### Crystals that contain arsenic: band gaps

The band gaps shown for these 8 crystals that contain arsenic come from GLLB-SC calculations run in GPAW. All structures come from an earlier relaxation with r2SCAN+D3(BJ). No calculation is needed for the mean atomic mass, which the formula fixes. Whether each of these crystals can be made is not settled by such calculations. Some of them exist only on paper.

```
crystal	structure	band gap (eV)	mean atomic mass (u)
Hg3AsSe3SI	P6_3mc	2.230	119
Sc4Sb3AsTe4Se8	R3m	0.993	88
Sc2SbAsTe2Se4	Pm	0.751	86
SbAsS2I2	P2_1/m	2.446	86
Cd2AsPSe6	R3	2.027	80
AsSI	Pnma	2.264	78
As2SeS2	I4_1md	2.878	59
AsCl3	P2_12_12_1	5.925	45
```

AsCl3 has the largest band gap in the table (5.925 eV). The smallest belongs to Sc2SbAsTe2Se4 (0.751 eV). Where the band gap is larger, the mean atomic mass is usually lower. Compared with Sc2SbAsTe2Se4, Hg3AsSe3SI has the larger band gap (2.230 eV against 0.751 eV) and still the higher mean atomic mass (119 u against 86 u). A near match in band gap (2.230 eV for Hg3AsSe3SI, 2.264 eV for AsSI) comes with a clear gap in mean atomic mass (119 u against 78 u).